UPET was used with PET-OMat-S to calculate the transverse speed of sound and shear modulus of 15 crystals of two elements. The table gives the results. The column of mean atomic mass is not output of the calculations. It is taken from the formula.

```
crystal,transverse speed of sound (km/s),shear modulus (GPa),mean atomic mass (u)
MnB (I4_1/amd),4.95,160.58,32.87
CoCu3 (Pmm2),2.53,57.48,62.39
Cr7W (P2/m),3.58,118.95,68.48
HfO2 (Pca2_1),3.25,109.31,70.16
CoAg (WC type),2.13,43.21,83.40
FeSn (CsCl type),2.08,40.68,87.28
Co3Re (Imm2),2.94,111.40,90.75
W6C5 (C2/m),3.30,172.95,105.74
Ru8W (I4/mmm),3.40,150.14,110.27
In2Rh (P4/mmm),2.03,34.76,110.85
La2Ag17 (R-3m),1.47,19.62,111.14
Hf5S4 (I4/m),2.38,55.05,113.41
FePt (P4/mmm),3.00,144.59,125.46
FePt3 (Cu3Au type),2.12,80.54,160.27
Pt7Sb (Fm-3m),1.29,31.56,185.92
```

The transverse speed of sound is highest for MnB and lowest for Pt7Sb. The values are 4.95 km/s and 1.29 km/s. Crystals with a higher shear modulus mostly have a higher transverse speed of sound as well. W6C5 is an exception. Its shear modulus is higher than that of Cr7W, 172.95 GPa against 118.95 GPa. Yet its transverse speed of sound is lower, 3.30 km/s against 3.58 km/s. The tendency fails for FePt3 and Hf5S4 too. With 80.54 GPa against 55.05 GPa, FePt3 has the higher shear modulus. Its transverse speed of sound, 2.12 km/s, is lower than the 2.38 km/s found for Hf5S4.